**Computed distance to the site's neighbours and change in volume per atom for point defects in crystals that contain scandium**

Each row is one of 20 point defects in crystals that contain scandium, with its distance to the site's neighbours and change in volume per atom as calculated with CHGNet 0.3.0 in the chgnet package.

| crystal | crystal structure | defect | mean distance to neighbours (Å) | change in volume (%) |
|---|---|---|---|---|
| Sc5In2N7 | R-3m | 20% Ti | 2.17 | -2.43 |
| ScN | rock salt | V-doped, cell of 32 atoms | 2.14 | -2.20 |
| Sc4AlInN6 | C2/m | Ti-doped, cell of 24 atoms | 2.17 | -1.56 |
| ScAl2 | cubic Laves | 25% Hf | 3.14 | -1.16 |
| ScGaIn2O6 | R3 | Si-doped, cell of 40 atoms | 1.85 | -0.91 |
| ScFeBi2O6 | R3 | Mn-doped, cell of 40 atoms | 2.09 | 0.19 |
| Sc3InN4 | P4/mmm | Cd-doped, cell of 32 atoms | 2.36 | 0.26 |
| ScInN2 | R-3m | 6.25% C | 2.34 | 0.38 |
| ScAlO3 | R3c | Ge-doped, cell of 40 atoms | 1.95 | 0.60 |
| ScAl2GaO6 | R3 | Sn-doped, cell of 40 atoms | 2.16 | 0.90 |
| Sc2AlN3 | Immm | 6.67% C | 2.19 | 1.17 |
| ScAl2InO6 | R3 | Ti-doped, cell of 40 atoms | 2.01 | 1.21 |
| Sc4AlN5 | Immm | 20% O | 2.28 | 1.43 |
| YScAl2O6 | R3 | Hg-doped, cell of 40 atoms | 2.32 | 1.48 |
| ScTaO4 | P2/c | 25% Hf | 2.10 | 1.49 |
| YSc2N3 | Immm | 16.7% C | 2.39 | 1.63 |
| Sc5Al2N7 | I-4m2 | 14.3% C | 2.10 | 2.05 |
| ScGaIn2N4 | P3m1 | Cd-doped, cell of 32 atoms | 2.28 | 2.08 |
| YSc2InN4 | P4mm | 25% Zr, −0.75% biaxial strain in the (001) plane | 2.27 | 2.60 |
| LaSc3B4O12 | R32 | 25% Ge | 1.78 | 5.09 |

Nothing in the table has a distance to the site's neighbours above that of ScAl2 with 25% Hf, 3.14 Å, or below that of LaSc3B4O12 with 25% Ge, 1.78 Å. There is no obvious connection in this table between the distance to the site's neighbours of a crystal and its change in volume per atom.